A table of ionisation energy and electron affinity for films that contain oxygen

The table lists the calculated ionisation energy and electron affinity of 9 films that contain oxygen, obtained at the optB86b-vdW level with VASP. The atomic positions and cells came from an earlier relaxation with PBEsol.

\begin{tabular}{lrrrr}
\hline
crystal & crystal structure & film & ionisation energy (eV) & electron affinity (eV) \\
\hline
TiO2(100) & P4\_2/mnm & 11.5 Å & 7.81 & 5.7 \\
Ga2O3(100) & C2/m & 11.9 Å & 7.21 & 4.9 \\
YVO4(100) & I4\_1/amd & 7.1 Å & 7.48 & 4.4 \\
NbInO4(001) & P2/c & 10.3 Å & 6.92 & 4.2 \\
MgZnO2(11-20) & P3m1 & 6.5 Å & 5.94 & 3.7 \\
Mg3Ge2O5(001) & – & 10 Å, Ge at the surface & 5.18 & 3.4 \\
HfO2(100) & Pca2\_1 & 7.8 Å & 7.38 & 3.3 \\
NaAlO2(11-20) & R-3m & 8.6 Å & 5.14 & 2.2 \\
Ba2SO(11-20) & R-3m & 4.1 Å & 3.96 & 1.9 \\
\hline
\end{tabular}

The largest electron affinity belonged to TiO2(100) (5.7 eV), the smallest to Ba2SO(11-20) (1.9 eV). Where the electron affinity was larger, the ionisation energy was usually higher too. A counterexample came from NbInO4(001) and HfO2(100): with 4.2 eV the electron affinity of NbInO4(001) was larger than the 3.3 eV of HfO2(100), but its ionisation energy of 6.92 eV was lower than 7.38 eV.